Listed below are the calculated density of states near the Fermi level, mean nearest-neighbour distance and density of 9 crystals of two elements. The calculations were done with r2SCAN in VASP 6.6.1.

| crystal | structure | DOS within 0.2 eV of the Fermi level (states/eV per atom) | mean nearest-neighbour distance (Å) | density (g/cm³) |
|---|---|---|---|---|
| Hg3Sb | Fm-3m | 0.460 | 3.22 | 11.7 |
| LiZn3 | P6_3/mmc | 0.231 | 2.66 | 6.1 |
| Al2Mo | Cmmm | 0.675 | 2.61 | 5.5 |
| RuW3 | P2/m | 0.806 | 2.69 | 17.5 |
| ZrBe5 | P6/mmm | 0.233 | 2.25 | 3.6 |
| TaNb6 | I4/mmm | 1.469 | 2.86 | 9.7 |
| V2B3 | Cmcm | 0.377 | 1.94 | 5.4 |
| Zr3Ag | Cu3Au type | 1.332 | 3.11 | 7.4 |
| LaPd | Cmcm | 0.744 | 3.06 | 7.9 |

Looking down the table, one sees that the density mostly follows the mean nearest-neighbour distance: crystals with a larger mean nearest-neighbour distance usually have a higher density. A comparison of Zr3Ag with RuW3 runs against this tendency: Zr3Ag has a larger mean nearest-neighbour distance (3.11 Å against 2.69 Å), and yet its density, 7.4 g/cm³, is lower than the 17.5 g/cm³ of RuW3. LiZn3 and RuW3 have nearly the same mean nearest-neighbour distance (2.66 Å and 2.69 Å), but their density differs clearly: 6.1 g/cm³ for LiZn3 and 17.5 g/cm³ for RuW3.